## Mean nearest-neighbour distance and density of states near the Fermi level of single layers that contain selenium from calculation

Using CP2K with PBEsol, we calculated the mean nearest-neighbour distance and density of states near the Fermi level of 13 single layers that contain selenium, and the results are collected in the table.

| crystal | mean nearest-neighbour distance (Å) | DOS within 0.2 eV of the Fermi level (states/eV per atom) |
|---|---|---|
| PtMoSe4 | 2.538 | 0.763 |
| NbMoSe4 | 2.551 | 0.691 |
| Nb3Se4S2 | 2.526 | 0.603 |
| V3Se4S2 | 2.389 | 0.601 |
| TiMoTe2Se2 | 2.599 | 0.590 |
| HfWSeS3 | 2.459 | 0.526 |
| TiPbTe2Se2 | 2.679 | 0.521 |
| V2SeS3 | 2.361 | 0.517 |
| Ta3Se4S2 | 2.512 | 0.487 |
| NbSnSe4 | 2.607 | 0.451 |
| Re2SeS3 | 2.402 | 0.249 |
| ZrSnSe4 | 2.710 | 0.222 |
| Nb2PdSe6 | 2.531 | 0.214 |

No clear relation between mean nearest-neighbour distance and density of states near the Fermi level appears in this table. Mean density of states near the Fermi level: 0.681 states/eV per atom for the 3 crystals that contain molybdenum, 0.439 states/eV per atom for the others. Close in mean nearest-neighbour distance, at 2.526 Å and 2.531 Å, the crystals Nb3Se4S2 and Nb2PdSe6 still differ markedly in density of states near the Fermi level, with 0.603 states/eV per atom and 0.214 states/eV per atom. Values of density of states near the Fermi level range from 0.214 states/eV per atom for Nb2PdSe6 up to 0.763 states/eV per atom for PtMoSe4.